Data on crystals that contain carbon: effective hole mass and minimum direct gap

For 9 crystals that contain carbon, the effective hole mass and minimum direct gap were calculated with LDA using GPAW, and the results are given below. Geometries were taken from a prior relaxation with PBEsol. Mean atomic masses come from the formulas, not from the calculations.

```
crystal,structure,hole mass (mₑ),mean atomic mass (u),minimum direct gap (eV)
Si2CO6,C2,2.58,18.24,6.333
Si4SnC5,P3m1,0.61,29.11,2.383
GeC3O8,C2,2.02,19.72,4.143
Mg4CI4,I4/mmm,0.51,68.54,0.602
AgCNO,R3m,1.18,37.47,1.598
Si4SnC5,Imm2,0.59,29.11,0.986
SiCO4,P2_1,2.47,17.35,6.251
VInC2,R3m,0.74,47.45,1.170
NaCNO,R3m,2.38,16.25,4.358
```

Across the table, the minimum direct gap tends to be larger in crystals whose effective hole mass is larger. AgCNO and Si4SnC5 (P3m1) go against this tendency. The effective hole mass of AgCNO is larger (1.18 mₑ against 0.61 mₑ), yet its minimum direct gap is smaller: 1.598 eV against 2.383 eV. The mean effective hole mass is 2.13 mₑ for the 5 crystals that contain oxygen and 0.61 mₑ for the others. Si2CO6 has the largest effective hole mass, 2.58 mₑ, while Mg4CI4 has the smallest, 0.51 mₑ.